This table collects calculated longitudinal speed of sound and minimum optical phonon frequency for 12 crystals of three elements, obtained with r2SCAN in the unnamed plane-wave code.

| crystal | longitudinal speed of sound (km/s) | min. optical phonon at Γ (cm⁻¹) |
|---|---|---|
| HfTiSi4 (F222) | 6.863 | 161.4 |
| Ga4PN3 (P-43m) | 7.052 | 157.9 |
| HfTa2C3 (I4/mmm) | 6.613 | 141.1 |
| ZrTaN2 (P-6m2) | 6.952 | 136.8 |
| Cu2RuMo (P4/mmm) | 5.620 | 110.0 |
| Cu3AsS4 (I-42m) | 5.358 | 75.0 |
| ZrGeTe (P4/nmm) | 3.620 | 68.0 |
| GaIn5N6 (Pmm2) | 5.781 | 66.3 |
| Mg2SnSe3 (Immm) | 4.667 | 63.0 |
| Cu3Ag3Sn2 (P-6m2) | 3.938 | 53.1 |
| GaInAs2 (R3m) | 4.501 | 51.7 |
| Ag2AuSn (P-6m2) | 2.917 | 39.9 |

Of all entries, Ga4PN3 has the highest longitudinal speed of sound, 7.052 km/s, and Ag2AuSn the lowest, 2.917 km/s. The minimum optical phonon frequency generally follows the longitudinal speed of sound: a higher longitudinal speed of sound mostly comes with a higher minimum optical phonon frequency. Compare GaIn5N6 and Cu3AsS4: the longitudinal speed of sound is 5.781 km/s for GaIn5N6 and 5.358 km/s for Cu3AsS4, yet the minimum optical phonon frequency of GaIn5N6, 66.3 cm⁻¹, is lower than that of Cu3AsS4, 75.0 cm⁻¹.